Calculations with r2SCAN+rVV10 in the unnamed plane-wave code supplied the substitution energy, change in volume per atom and distance to the site's neighbours for the 11 lead-doped crystals that contain phosphorus listed here.

| crystal | crystal structure | defect | substitution energy (eV) | change in volume (%) | mean distance to neighbours (Å) |
|---|---|---|---|---|---|
| Cd2Sn2Sb3P | C2 | Pb-doped, cell of 32 atoms | 0.483 | 0.7 | 2.829 |
| In3AgP2Te2 | P-4m2 | Pb-doped, cell of 32 atoms | 1.302 | 1.3 | 2.850 |
| Al5GaAs3P3 | P3m1 | Pb-doped, cell of 48 atoms | 2.729 | 1.4 | 2.667 |
| In3AgP2Se2 | P-4m2 | Pb-doped, cell of 32 atoms | 1.637 | 1.4 | 2.700 |
| AlIn3P4 | P-42m | Pb-doped, −2.4% biaxial strain in the (001) plane, cell of 32 atoms | 2.676 | 2.0 | 2.684 |
| CaP | P-62m | Pb-doped, cell of 36 atoms | 2.609 | 2.4 | 2.586 |
| MoP | WC type | Pb-doped, cell of 36 atoms | 6.135 | 3.4 | 2.652 |
| BaCuSi2P3 | P2_1/m | Pb-doped, cell of 28 atoms | 1.679 | 3.8 | 2.625 |
| Cu3PSe4 | Pmn2_1 | Pb-doped, cell of 32 atoms | 0.823 | 4.3 | 2.917 |
| ZrP2S6 | P4_2/m | Pb-doped, cell of 36 atoms | 2.780 | 5.4 | 2.580 |
| Cr2WP3 | P-6m2 | Pb-doped, cell of 24 atoms | 6.075 | 7.3 | 2.610 |

A higher substitution energy usually goes along with a smaller distance to the site's neighbours, although the pattern is not strict. The tendency does not hold everywhere. For Pb-doped MoP, the substitution energy is 6.135 eV, above the 2.609 eV of Pb-doped CaP, but the distance to the site's neighbours of Pb-doped MoP, 2.652 Å, is larger than that of Pb-doped CaP, 2.586 Å. The largest distance to the site's neighbours in the table belongs to Pb-doped Cu3PSe4 (2.917 Å), the smallest to Pb-doped ZrP2S6 (2.580 Å). The defect energies apply to neutral defects, with atoms exchanged with the pure elements.